### Computed Young's modulus, density and entropy at 298 K for crystals of the CsCl type that contain tungsten

The table lists the Young's modulus, density and entropy at 298 K of 6 crystals of the CsCl type that contain tungsten. All values were calculated with PET-OMAD-S in UPET 0.3.1.

```
crystal  Young's modulus (GPa)  density (g/cm³)  entropy at 298 K (J/(K·mol of atoms))
CrW                      293.1             14.6                                   28.1
VW                       169.1             13.7                                   29.5
WMo                      286.2             15.0                                   31.2
NbW                      171.7             13.9                                   33.4
TaW                      163.3             18.3                                   36.7
ReW                      250.6             20.3                                   37.7
```

By entropy at 298 K, ReW comes out on top with 37.7 J/(K·mol of atoms) and CrW at the bottom with 28.1 J/(K·mol of atoms). Crystals with a higher density tend to have a higher entropy at 298 K as well. CrW and VW go against this. CrW has the higher density (14.6 g/cm³ against 13.7 g/cm³), yet its entropy at 298 K is lower (28.1 J/(K·mol of atoms) against 29.5 J/(K·mol of atoms)).